### Band gaps of crystals of space group R3

For this table we took 14 crystals of space group R3 and ran MS2 calculations in VASP 6.6.1 to get their band gaps. The geometries came from an earlier relaxation with PBE. The mean atomic mass in the table was not a calculated result. It followed directly from the formula.

<table>
<tr><th>crystal</th><th>band gap (eV)</th><th>mean atomic mass (u)</th></tr>
<tr><td>ScFe2RuO6</td><td>0.68</td><td>35</td></tr>
<tr><td>TiFe2RuO6</td><td>0.00</td><td>36</td></tr>
<tr><td>TaNbH2O6</td><td>2.57</td><td>37</td></tr>
<tr><td>Li2TaNbO6</td><td>3.69</td><td>38</td></tr>
<tr><td>Sc2AlBiO6</td><td>2.63</td><td>42</td></tr>
<tr><td>Al4CoNi3</td><td>0.00</td><td>43</td></tr>
<tr><td>CoNi3Si4</td><td>0.00</td><td>43</td></tr>
<tr><td>ScIn3O6</td><td>2.16</td><td>49</td></tr>
<tr><td>NaLiTa2O6</td><td>3.49</td><td>49</td></tr>
<tr><td>Lu2AlGaO6</td><td>3.75</td><td>54</td></tr>
<tr><td>Lu4AlGa3O12</td><td>3.46</td><td>56</td></tr>
<tr><td>LaTaPb2O6</td><td>2.45</td><td>83</td></tr>
<tr><td>CeTaPb2O6</td><td>0.33</td><td>83</td></tr>
<tr><td>CoNi3Sn4</td><td>0.00</td><td>89</td></tr>
</table>

The 3 crystals that contain cobalt had a mean band gap of 0.00 eV, compared with 2.29 eV for the others. The mean atomic masses and band gaps in the table did not line up in any clear way.